## Survey of lattice parameter a and effective electron mass across crystals of space group R32

The table below gives the lattice parameter a and effective electron mass of 11 crystals of space group R32, calculated with r2SCAN+rVV10 in the unnamed plane-wave code. Of the quantities tabulated, only the mean atomic mass is obtained from the formula rather than calculated.

\begin{tabular}{lrrr}
\hline
crystal & a (Å) & electron mass (mₑ) & mean atomic mass (u) \\
\hline
AlB2N3 & 4.68 & 0.7 & 15.10 \\
B6AsN5 & 4.60 & 0.7 & 17.48 \\
Al6AsN5 & 5.67 & 0.2 & 25.57 \\
MgHfAl2O6 & 5.09 & 0.5 & 35.28 \\
SrHfAl2O6 & 5.24 & 0.7 & 41.61 \\
BaHfAl2O6 & 5.33 & 0.6 & 46.58 \\
Ga6AsN5 & 5.77 & 0.1 & 46.94 \\
GeSnO3 & 5.54 & 0.3 & 47.87 \\
BaGeO3 & 5.99 & 0.4 & 51.59 \\
HfAl2PbO6 & 5.28 & 1.0 & 53.56 \\
PbGeO3 & 5.66 & 0.4 & 65.57 \\
\hline
\end{tabular}

On balance, a larger effective electron mass goes with a smaller lattice parameter a in this set. An exception is BaGeO3 compared with Al6AsN5: although the effective electron mass of BaGeO3 is larger (0.4 mₑ against 0.2 mₑ), its lattice parameter a is larger (5.99 Å against 5.67 Å). The effective electron mass ranges from 0.1 mₑ for Ga6AsN5 up to 1.0 mₑ for HfAl2PbO6. Whether every one of these crystals can actually be made is not something these calculations show. Some are known only on paper.